Density of states near the Fermi level and surface energy of films that contain nickel

Below are density of states near the Fermi level and surface energy for 15 films that contain nickel. The values come from PBEsol calculations run in SIESTA 5.4.2.

```
crystal        crystal structure    film  DOS within 0.2 eV of the Fermi level (states/eV per atom)  surface energy (J/m²)
MnFeNi2(100)               I-4m2   5.2 Å                                                       1.06                  2.866
Al2NiPt(100)                P2_1   4.7 Å                                                       0.48                  1.960
HfNi(001)                   Cmcm   6.0 Å                                                       1.01                  2.522
NiPtGe2(010)              Pmc2_1  18.2 Å                                                       0.43                  2.013
CoNiPt(11-20)               P3m1   5.2 Å                                                       1.25                  2.645
Fe2Ni3(100)                 C2/m   7.2 Å                                                       1.03                  3.153
NiPtSi2(100)              Pmn2_1   5.2 Å                                                       0.44                  2.021
NbNi3(100)                  Pmmn   8.4 Å                                                       0.71                  2.691
NiSi2P3(010)                Imm2  11.1 Å                                                       0.44                  0.983
Ni3Mo(100)                  Pmmn   6.3 Å                                                       0.99                  2.892
Al3Ni(11-20)                R-3m   4.2 Å                                                       0.62                  1.626
NiSi(001)                  P2_13   6.7 Å                                                       0.38                  1.300
FeNiF4(010)                 Cmmm  13.4 Å                                                       0.82                  0.483
AlNi(110)              CsCl type  12.2 Å                                                       0.48                  1.947
Ni4Mo(001)                  I4/m   5.3 Å                                                       1.11                  3.302
```

Of all entries, CoNiPt(11-20) shows the highest density of states near the Fermi level (1.25 states/eV per atom) and NiSi(001) the lowest (0.38 states/eV per atom). Mostly, the surface energy is higher in crystals whose density of states near the Fermi level is higher. FeNiF4(010) and NiPtGe2(010) go against this. FeNiF4(010) has the higher density of states near the Fermi level (0.82 states/eV per atom against 0.43 states/eV per atom), yet its surface energy is lower: 0.483 J/m² against 2.013 J/m². Averaged over the 3 crystals that contain silicon, the density of states near the Fermi level comes to 0.42 states/eV per atom. Over the others it comes to 0.83 states/eV per atom.